This table holds ionisation energy and band gap for 18 films that contain potassium, all calculated in GPAW 26.7.0 at the HSE06@PBE level. Structures were relaxed beforehand with PBE.

\begin{tabular}{lrrrr}
\hline
crystal & crystal structure & film & ionisation energy (eV) & band gap (eV) \\
\hline
K2NaAlAs2(010) & Ibam & 22.7 Å & 2.398 & 1.341 \\
K2NaCl3(11-20) & P-3m1 & 4.3 Å & 7.175 & 5.785 \\
K3GaP2(110) & C2/c & 21.8 Å & 3.976 & 1.755 \\
KI(001) & rock salt & 10.8 Å & 6.388 & 4.808 \\
KNaTe(001) & Pnma & 4.7 Å & 3.689 & 2.496 \\
CsKSnCl6(110) & F-43m & 3.7 Å & 8.117 & 4.311 \\
RbKCl2(110) & P4/mmm & 16.4 Å & 7.091 & 6.018 \\
Cs2KI3(001) & – & 11 Å, Cs at the surface & 5.658 & 4.677 \\
KSbS2(001) & C2/c & 8.9 Å & 5.133 & 2.169 \\
KBr(001) & rock salt & 13.4 Å & 6.525 & 5.194 \\
KNa2I3(001) & – & 11 Å, Na at the surface & 6.779 & 4.236 \\
KBrO3(11-20) & R3m & 6.0 Å & 7.927 & 6.289 \\
K2PtCl6(111) & Fm-3m & 17.3 Å & 7.827 & 3.281 \\
K2BrCl(110) & P4/mmm & 13.1 Å & 7.033 & 5.732 \\
KSbSe2(001) & P2/c & 18.8 Å & 5.321 & 1.702 \\
K2PdCl6(111) & Fm-3m & 11.5 Å & 7.873 & 2.538 \\
KCaCO3F(11-20) & P-6m2 & 5.2 Å & 6.982 & 5.525 \\
KBiS2(11-20) & R-3m & 4.2 Å & 5.080 & 3.086 \\
\hline
\end{tabular}

Ionisation energy and band gap tend to rise together: where ionisation energy is higher, band gap is usually larger. K2PdCl6(111) and KBr(001) break the pattern. Ionisation energy: 7.873 eV for K2PdCl6(111), 6.525 eV for KBr(001). Band gap: 2.538 eV for K2PdCl6(111), 5.194 eV for KBr(001), so the band gap of K2PdCl6(111) is smaller. KBrO3(11-20) (7.927 eV) and K2PdCl6(111) (7.873 eV) are close in ionisation energy, yet their band gap is 6.289 eV and 2.538 eV. Averaged over the 3 crystals that contain bromine, band gap is 5.738 eV. Over the remaining crystals it is 3.582 eV.